## Crystals of three elements compared by maximum atomic spin moments

This table gives maximum atomic spin moments for 8 crystals of three elements. None of these values are measured. They come from LDA calculations carried out in FLEUR. Structural relaxation was done beforehand with PBEsol. Keep in mind that the mean atomic mass is taken from the formula and is not an outcome of the calculations.

```json
[
  {"crystal": "Fe2CoPt (Pmmm)", "max. spin moment of an atom (μB)": 2.4, "mean atomic mass (u)": 91},
  {"crystal": "MnAl2Ru (P4/mmm)", "max. spin moment of an atom (μB)": 2.1, "mean atomic mass (u)": 52},
  {"crystal": "TiCrN2 (P4/mmm)", "max. spin moment of an atom (μB)": 2.0, "mean atomic mass (u)": 32},
  {"crystal": "InCoAu2 (P3m1)", "max. spin moment of an atom (μB)": 1.4, "mean atomic mass (u)": 142},
  {"crystal": "Ta2FeRu (P4/mmm)", "max. spin moment of an atom (μB)": 1.3, "mean atomic mass (u)": 130},
  {"crystal": "YCo3Ir2 (P6/mmm)", "max. spin moment of an atom (μB)": 1.1, "mean atomic mass (u)": 108},
  {"crystal": "CeGa2Ni2 (I4/mmm)", "max. spin moment of an atom (μB)": 0.3, "mean atomic mass (u)": 79},
  {"crystal": "LaNi4Cu (P-6m2)", "max. spin moment of an atom (μB)": 0.0, "mean atomic mass (u)": 73}
]
```

The maximum atomic spin moment is largest for Fe2CoPt (2.4 μB) and smallest for LaNi4Cu (0.0 μB). The mean atomic mass and the maximum atomic spin moment do not appear to be related in any clear way for these crystals.